Computed change in volume per atom and substitution energy for a set of strontium-doped crystals

The table below collects the change in volume per atom and substitution energy for 13 strontium-doped crystals. Every value comes from a PET-OMat-S+D3(BJ) calculation carried out in UPET 0.3.1.

| crystal | crystal structure | defect | change in volume (%) | substitution energy (eV) |
|---|---|---|---|---|
| LaNbO4 | C2/c | Sr-doped, cell of 24 atoms | 2.131 | 3.71 |
| Y2Sc3GaN6 | P3m1 | Sr-doped, cell of 48 atoms | 0.864 | 3.64 |
| Na3CaYSe4 | P-43m | Sr-doped, cell of 36 atoms | 3.488 | 0.62 |
| BaSnO3 | cubic perovskite | Sr-doped, cell of 40 atoms | -0.663 | 0.04 |
| BaSnS2 | P2_1/c | Sr-doped, cell of 32 atoms | -1.378 | -0.01 |
| Ba3HfTi2O9 | Pmm2 | Sr-doped, cell of 30 atoms | -1.263 | -0.11 |
| Na3Sb | P6_3/mmc | Sr-doped, cell of 24 atoms | 2.744 | -0.37 |
| InSe | P6_3/mmc | Sr-doped, cell of 32 atoms | 2.360 | -0.61 |
| K2CaC2O6 | R-3m | Sr-doped, cell of 44 atoms | -2.296 | -1.21 |
| CsKF2 | P4/mmm | Sr-doped, cell of 32 atoms | -2.374 | -1.34 |
| RbCdF3 | cubic perovskite | Sr-doped, cell of 40 atoms | -0.358 | -1.68 |
| CdTe | zinc blende | Sr-doped, cell of 32 atoms | 2.387 | -1.78 |
| KLiTaNbO6 | R3 | Sr-doped, cell of 40 atoms | 0.044 | -2.39 |

The substitution energies do not follow the changes in volume per atom in any clear way across this set. The change in volume per atom is largest for Sr-doped Na3CaYSe4, with 3.488 %, and smallest for Sr-doped CsKF2, with -2.374 %. For the 3 crystals that contain potassium, the mean change in volume per atom comes to -1.542 %, against 1.031 % for the other entries.